### Computed volume per atom and density of crystals of space group P6/mmm

The table covers 13 crystals of space group P6/mmm. Their volume per atom and density were not measured but calculated, using PBE as implemented in VASP 6.6.1.

```
crystal	volume per atom (Å³)	density (g/cm³)
NbB5	7.56	5.38
CuMo2	15.03	9.41
ScSb2N3	15.26	5.99
GaMo2	15.93	9.09
Bi2TeO3	18.47	8.89
Be2CdS	19.78	3.41
Ge2SbO	20.60	5.70
Sr2Re	25.59	7.82
Na2Bi	28.35	4.98
Sn2Te	30.36	6.66
Sc2GaSbAs2	39.22	3.04
Sc2Ga3In2	43.14	2.91
Sr2Br	49.08	2.88
```

Where the density was higher, the volume per atom was mostly smaller. An example that did not follow was Bi2TeO3 against NbB5. The density was 8.89 g/cm³ for Bi2TeO3 and 5.38 g/cm³ for NbB5, yet the volume per atom of Bi2TeO3 (18.47 Å³) was larger than that of NbB5 (7.56 Å³). The mean atomic mass of Bi2TeO3 is 98.9 u, while that of NbB5 is 24.5 u. This is why Bi2TeO3 ends up denser than NbB5, even though each of its atoms occupies more volume. Of all entries, CuMo2 had the highest density, at 9.41 g/cm³, and Sr2Br the lowest, at 2.88 g/cm³. Averaged over the 3 crystals that contain scandium, the density was 3.98 g/cm³. For the remaining crystals the mean was 6.42 g/cm³.